## Calculated formation energy and band gap for crystals of space group P-3m1 that contain sulfur

With rev-vdW-DF2 in CP2K, the formation energy and band gap were calculated for 7 crystals of space group P-3m1 that contain sulfur. The results are listed in the table.

| crystal | formation energy (eV/atom) | band gap (eV) |
|---|---|---|
| ZrSn2S6 | −0.91 | 0.8 |
| Hf3TiS8 | −1.74 | 0.4 |
| HfPtSe2S2 | −0.94 | 0.3 |
| ZrTi2S6 | −1.61 | 0.0 |
| WSnS4 | −0.43 | 0.0 |
| Ti2PtSe2S4 | −1.04 | 0.0 |
| HfTi3S8 | −1.61 | 0.0 |

No clear tendency links the band gap to the formation energy in these data. The crystals that contain titanium number 4. A mean formation energy of −1.50 eV/atom is found for them, against −0.76 eV/atom for the rest.